Density, volume per atom and formation energy of crystals of space group P-6m2

The table lists the density, volume per atom and formation energy of 9 crystals of space group P-6m2, which we calculate with r2SCAN in the unnamed plane-wave code.

| crystal | density (g/cm³) | volume per atom (Å³) | formation energy (eV/atom) |
|---|---|---|---|
| HfTiSbP | 8.2 | 19.297 | -1.05 |
| Ta3WN4 | 15.3 | 10.606 | -1.05 |
| TiMo2N3 | 7.9 | 9.868 | -0.89 |
| Cr2WP3 | 8.1 | 12.938 | -0.40 |
| K3Li3Bi2 | 3.4 | 34.329 | -0.40 |
| TiTaCu2 | 10.0 | 14.786 | 0.23 |
| ZrTaCu2 | 10.3 | 16.163 | 0.28 |
| HfTaCu2 | 12.6 | 16.018 | 0.31 |
| Be3Sn | 4.2 | 14.280 | 0.83 |

Along TiTaCu2 0.23 eV/atom, ZrTaCu2 0.28 eV/atom, HfTaCu2 0.31 eV/atom, one element descends its group and the formation energy rises with each step. Across the table, the formation energy does not follow the volume per atom in any clear way.